### Crystals that contain cobalt: calculated density, maximum atomic spin moment and formation energy

Calculations with r2SCAN, carried out in VASP, provide the density, maximum atomic spin moment and formation energy of the 12 crystals that contain cobalt listed below.

\begin{tabular}{lrrrr}
\hline
crystal & structure & density (g/cm³) & max. spin moment of an atom (μB) & formation energy (eV/atom) \\
\hline
Cs3CoBr5 & I4/mcm & 4.00 & 2.5 & -1.740 \\
Li7Mn4CoO12 & C2 & 4.26 & 3.7 & -2.175 \\
MgZn2CoF8 & P-1 & 4.45 & 2.8 & -2.835 \\
CoS2 & Pa-3 & 4.85 & 1.0 & -0.490 \\
Al5CoNi3Cu & P4mm & 6.05 & 0.8 & -0.587 \\
SrCaCo8Sn4 & I422 & 7.24 & 1.8 & -0.075 \\
YInCo2 & Pmma & 7.35 & 1.8 & -0.319 \\
TlCoF3 & P4/mmm & 7.67 & 2.7 & -2.068 \\
CoCu3 & Fm-3m & 8.89 & 1.9 & 0.153 \\
CoCu4 & R-3m & 9.14 & 1.9 & 0.049 \\
CoNi12PdPt2 & Fmm2 & 11.32 & 2.1 & -0.009 \\
NbCo2Pt & Heusler & 12.11 & 1.8 & -0.214 \\
\hline
\end{tabular}

As a rule, though not without exceptions, the crystals with the higher density are also those with the higher formation energy. The tendency is not followed by TlCoF3 and CoS2. Here TlCoF3 has the higher density, 7.67 g/cm³ compared with 4.85 g/cm³, while its formation energy of -2.068 eV/atom is lower than the value of -0.490 eV/atom for CoS2.

Separating the 3 crystals that contain copper from the rest gives mean formation energies of -0.128 eV/atom and -1.103 eV/atom, respectively. The highest formation energy in the table belongs to CoCu3 (0.153 eV/atom). The lowest belongs to MgZn2CoF8 (-2.835 eV/atom).